The density of states near the Fermi level and work function of 10 films with (110) faces were computed at the LDA level with SIESTA 5.4.2. The table below gives the results. Structure relaxation had been done earlier with PBEsol.

| crystal | crystal structure | film | DOS within 0.2 eV of the Fermi level (states/eV per atom) | work function (eV) |
|---|---|---|---|---|
| ZrN(110) | rock salt | 8.1 Å | 0.50 | 2.692 |
| Ti2CN(110) | P4/mmm | 4.2 Å | 0.36 | 3.530 |
| TiCrN2(110) | P4/mmm | 8.3 Å | 0.56 | 3.602 |
| TiCo(110) | CsCl type | 10.4 Å | 0.89 | 3.943 |
| TiWSi2Ge2(110) | F222 | 8.2 Å | 0.58 | 4.293 |
| Ni2SiGe(110) | Pmm2 | 9.0 Å | 0.29 | 4.779 |
| Al2CuRh(110) | P4/mmm | 4.2 Å | 0.56 | 4.848 |
| Al2CuRu(110) | P4/mmm | 8.6 Å | 0.40 | 4.878 |
| NiCu3Ru(110) | I4mm | 3.6 Å | 1.28 | 4.940 |
| CoNiSi2(110) | Pmm2 | 8.6 Å | 0.55 | 5.035 |

The density of states near the Fermi level was highest for NiCu3Ru(110), with 1.28 states/eV per atom, and lowest for Ni2SiGe(110), with 0.29 states/eV per atom. In this set, the work function did not follow the density of states near the Fermi level in any clear way.